**Results for crystals of space group P-6m2: density and volume per atom**

This table holds calculated density and volume per atom for 9 crystals of space group P-6m2. The method was PBE, run in CP2K 2026.2. Unlike the other columns, the mean atomic mass is fixed by the formula. It was not calculated.

```
crystal	density (g/cm³)	volume per atom (Å³)	mean atomic mass (u)
BaSrZr2S6	3.89	25.60	59.98
Nb4P2O	6.68	15.97	64.22
WN2	12.22	9.59	70.62
V4ZnPbC2	7.70	13.49	62.55
Mn2CdTe3	6.46	25.91	100.85
WMo2C3	10.87	10.48	68.63
LaAlO3	4.18	16.98	42.78
LiNbS2	4.14	16.44	40.99
Ti2IN	6.17	15.91	59.16
```

- In volume per atom, Mn2CdTe3 leads the table with 25.91 Å³. WN2 comes last with 9.59 Å³.
- The volume per atom tends to fall as the density rises. It is mostly smaller where the density is higher.
- Mn2CdTe3 and LiNbS2 break the tendency. With 6.46 g/cm³, the density of Mn2CdTe3 is higher than the 4.14 g/cm³ of LiNbS2. Its volume per atom, 25.91 Å³, is larger than the 16.44 Å³ of LiNbS2.
- The larger volume per atom belongs to Mn2CdTe3. So does the higher density. Heavier atoms explain this: 100.85 u on average for Mn2CdTe3, 40.99 u for LiNbS2. Density equals mean atomic mass over volume per atom.